Point defects in crystals that contain palladium: distance to the site's neighbours and change in volume per atom

The table below lists distance to the site's neighbours and change in volume per atom for 10 point defects in crystals that contain palladium. All values are calculated, using EAM in LAMMPS.

```
crystal      crystal structure                                           defect  mean distance to neighbours (Å)  change in volume (%)
MgPd2Pt5                I4/mmm                       Ag-doped, cell of 32 atoms                           2.7695                  0.16
FePd3               Cu3Au type                                         12.5% Ni                           2.7071                 -0.04
FeCoNiPd                  Pmmm                                           25% Ag                           2.6650                  2.90
CoNiPd                    P3m1                                           25% Ag                           2.6637                  4.34
Cu4Pd                     C2/m                       Au-doped, cell of 30 atoms                           2.6210                  0.51
Cu3Pd                   P4/mmm  12.5% Au, −2% biaxial strain in the (001) plane                           2.6154                  0.37
Fe3Co5Pd2                 P3m1                                         16.7% Cu                           2.6069                  0.23
Fe3NiPdPt                 Amm2                       Co-doped, cell of 36 atoms                           2.6016                 -0.11
Fe3CoNiPd                 Amm2                                           25% Pt                           2.5700                 -1.10
Fe3Ni5PdPt3               Pmmm                                           10% Cu                           2.5509                  0.46
```

There is no clear trend between distance to the site's neighbours and change in volume per atom in these crystals. The largest distance to the site's neighbours in the table belongs to Ag-doped MgPd2Pt5 (2.7695 Å). The smallest belongs to Fe3Ni5PdPt3 with 10% Cu (2.5509 Å).